# Crystals of three elements: density and volume per atom

Each of the 9 crystals of three elements in the table was calculated with PBE in VASP, and the columns give the density and volume per atom that came out. Keep in mind that volumes from PBE tend to be slightly larger than measured ones, which makes the densities slightly too low.

| crystal | structure | density (g/cm³) | volume per atom (Å³) |
|---|---|---|---|
| K5AgSe3 | P-62m | 2.6 | 37.836 |
| ZnTl2Cl4 | P2_1 | 4.5 | 32.281 |
| GaInSe2 | I222 | 5.3 | 26.727 |
| Ga4As3P | P3m1 | 4.8 | 22.977 |
| Li2AgPb | F-43m | 7.1 | 19.259 |
| ZrHfGe2 | Pmmm | 9.0 | 19.174 |
| VCrSe2 | C2/m | 6.0 | 18.090 |
| HfRuN2 | P-6m2 | 11.6 | 11.025 |
| ZrTiO4 | P4/mmm | 5.4 | 10.334 |

The highest density belongs to HfRuN2 (11.6 g/cm³), the lowest density to K5AgSe3 (2.6 g/cm³). There is a tendency in the table: a higher density mostly comes with a smaller volume per atom.

Compare ZrHfGe2 with ZrTiO4. Although ZrHfGe2 has a higher density (9.0 g/cm³ versus 5.4 g/cm³), its volume per atom is larger (19.174 Å³ versus 10.334 Å³). The atoms of ZrHfGe2 are heavier on average than those of ZrTiO4 (103.74 u against 33.85 u). That is enough to make ZrHfGe2 denser, even though each atom takes up more room. Of the crystals in the table, 3 contain selenium. Their mean density is 4.6 g/cm³, while the others have a mean of 7.1 g/cm³.